A table of crystals of space group C2/m: transverse speed of sound, longitudinal speed of sound and maximum zone-centre phonon frequency without LO shift

The table below lists the transverse speed of sound, longitudinal speed of sound and maximum zone-centre phonon frequency without LO shift of 19 crystals of space group C2/m, all calculated with MACE-MPA-0 in MACE 0.3.16.

| crystal | transverse speed of sound (km/s) | longitudinal speed of sound (km/s) | max. phonon at Γ, no LO shift (cm⁻¹) |
|---|---|---|---|
| NiAg2Hg | 1.348 | 3.118 | 172.0 |
| Pb5Se3S2 | 1.715 | 3.145 | 190.3 |
| Fe2Co5 | 2.509 | 5.189 | 227.5 |
| NiCu2Pt | 2.320 | 4.625 | 231.5 |
| NiCu6 | 2.419 | 4.844 | 238.0 |
| MnCoNi6 | 3.309 | 6.039 | 247.2 |
| CsYNi4As4 | 1.915 | 3.499 | 290.1 |
| TiAl6W | 4.163 | 7.074 | 349.8 |
| Co3Ni2Si10 | 3.740 | 7.608 | 359.6 |
| Ta3Nb4P7 | 2.961 | 5.692 | 393.7 |
| Zr3Hf2N5 | 3.668 | 6.694 | 481.3 |
| Nb3CrN4 | 3.349 | 6.999 | 486.1 |
| Zr3CN2 | 4.830 | 8.209 | 538.0 |
| Mg4SiGeO8 | 4.587 | 8.193 | 678.9 |
| NaLaSn2O6 | 2.433 | 4.263 | 694.8 |
| Sr4CoCuN4 | 2.468 | 4.583 | 720.4 |
| Ca2ScRuO6 | 3.801 | 7.334 | 725.0 |
| Ca2LaTaO6 | 2.995 | 5.879 | 732.9 |
| Sr2HfTiO6 | 3.482 | 6.490 | 792.7 |

No crystal in the table has a longitudinal speed of sound above that of Zr3CN2, which comes to 8.209 km/s, and none falls below that of NiAg2Hg, at 3.118 km/s. On the whole, crystals with a higher transverse speed of sound also have a higher longitudinal speed of sound, though the rule is not strict. The trend is not without exceptions. The transverse speed of sound of TiAl6W is higher than that of Co3Ni2Si10, 4.163 km/s compared with 3.740 km/s, but the longitudinal speed of sound of TiAl6W is lower: 7.074 km/s against 7.608 km/s.